# Calculated volume per atom and formation energy of crystals of space group Cmmm

The following table contains calculated values of the volume per atom and formation energy for 11 crystals of space group Cmmm. The calculations were performed in SIESTA with AM05.

| crystal | volume per atom (Å³) | formation energy (eV/atom) |
|---|---|---|
| Zr2InCoAu | 18.27 | -0.5325 |
| VSi | 12.58 | -0.4422 |
| ZnCd3Se4 | 21.55 | -0.4449 |
| AlIn3Au2 | 21.98 | -0.2055 |
| Zr2InCuAu | 18.83 | -0.3980 |
| SrLa | 41.78 | 0.1221 |
| NbSeO | 16.42 | -1.5125 |
| Ca3ZnO4 | 12.68 | -2.6214 |
| SrCaPd4P4 | 16.80 | -0.9317 |
| TaNbO4 | 11.68 | -2.5967 |
| Mg3PbSe2S2 | 21.72 | -1.1040 |

The data indicate that volume per atom and formation energy tend to increase together. A larger volume per atom is mostly accompanied by a higher formation energy. This does not hold for Mg3PbSe2S2 and VSi. The volume per atom is 21.72 Å³ for Mg3PbSe2S2 and 12.58 Å³ for VSi, whereas the formation energy is -1.1040 eV/atom for Mg3PbSe2S2 and -0.4422 eV/atom for VSi, so that the formation energy of Mg3PbSe2S2 is lower. A mean volume per atom of 13.59 Å³ is obtained for the 3 crystals that contain oxygen, against 21.69 Å³ for all others.